Using VASP, the band gap and effective hole mass were calculated at the LDA level for 11 crystals of space group C2, and the values are summarised in the following table. Prior to these calculations, all structures were relaxed with PBEsol.

| crystal | band gap (eV) | hole mass (mₑ) |
|---|---|---|
| Al2Ga2CdHgTe8 | 1.111 | 0.22 |
| BaLaBiI8 | 1.119 | 0.81 |
| LuYTa2O8 | 3.918 | 1.79 |
| ZnSi2SnO7 | 3.067 | 1.92 |
| LaYTa2O8 | 3.901 | 2.00 |
| LaLuTa2O8 | 3.838 | 2.01 |
| ScInSi2O7 | 3.572 | 2.25 |
| LuYSi2O7 | 4.680 | 2.51 |
| Si2CO6 | 6.087 | 2.72 |
| HfZnSi2O7 | 3.981 | 2.75 |
| Hf2CO6 | 3.901 | 2.77 |

The band gap and the effective hole mass broadly increase together across the table. This tendency is not without exceptions. LuYTa2O8 has a larger band gap than ScInSi2O7 (3.918 eV against 3.572 eV), yet its effective hole mass is smaller (1.79 mₑ against 2.25 mₑ). Another departure from the tendency concerns LuYSi2O7 and Hf2CO6, with band gap values of 4.680 eV and 3.901 eV and effective hole mass values of 2.51 mₑ and 2.77 mₑ, respectively, so that the larger band gap is here accompanied by the smaller effective hole mass. Values of the effective hole mass range from 0.22 mₑ for Al2Ga2CdHgTe8 to 2.77 mₑ for Hf2CO6. The mean effective hole mass is 2.43 mₑ for the 5 crystals that contain silicon and 1.60 mₑ for those that do not.

Not all of the crystals listed need be obtainable in practice. Calculations such as these do not address that question, and some of the structures exist only on paper.